Values of formation energy, band gap and density of states near the Fermi level for crystals of space group R3

In the following table, 14 crystals of space group R3 are compared by their formation energy, band gap and density of states near the Fermi level, as calculated with PBEsol in CP2K.

| crystal | formation energy (eV/atom) | band gap (eV) | DOS within 0.2 eV of the Fermi level (states/eV per atom) |
|---|---|---|---|
| Al4CuPt3 | -0.85 | 0.00 | 0.241 |
| NbCr2AlTe6 | -0.22 | 0.00 | 0.508 |
| NbCr2AlSe6 | -0.60 | 0.00 | 0.387 |
| Pd3PtSi4 | -0.44 | 0.00 | 0.372 |
| Co3RuSi4 | -0.60 | 0.00 | 0.577 |
| Al4CoPt3 | -0.85 | 0.00 | 0.599 |
| Cr3MoSi4 | -0.32 | 0.00 | 0.993 |
| Al4Pt3Rh | -0.99 | 0.00 | 0.472 |
| Cr2AlCuSe6 | -0.46 | 0.00 | 0.528 |
| CoNi3Si4 | -0.53 | 0.00 | 0.273 |
| TiAl3O6 | -2.95 | 0.00 | 0.444 |
| Al4Pt3Ir | -0.94 | 0.00 | 0.460 |
| ScTi2BiO6 | -2.60 | 0.00 | 0.465 |
| Ni3RuSi4 | -0.58 | 0.00 | 0.329 |

The highest formation energy belongs to NbCr2AlTe6 (-0.22 eV/atom), the lowest to TiAl3O6 (-2.95 eV/atom). The density of states near the Fermi level and the formation energy of these crystals show no evident connection. The formation energy of Al4Pt3Rh is -0.99 eV/atom, that of ScTi2BiO6 is -2.60 eV/atom, even though their density of states near the Fermi level is nearly identical (0.472 states/eV per atom and 0.465 states/eV per atom). Separating the 4 crystals that contain chromium from the rest gives mean formation energy values of -0.40 eV/atom and -1.13 eV/atom respectively. Calculations with PBEsol generally underestimate band gaps compared with measurement.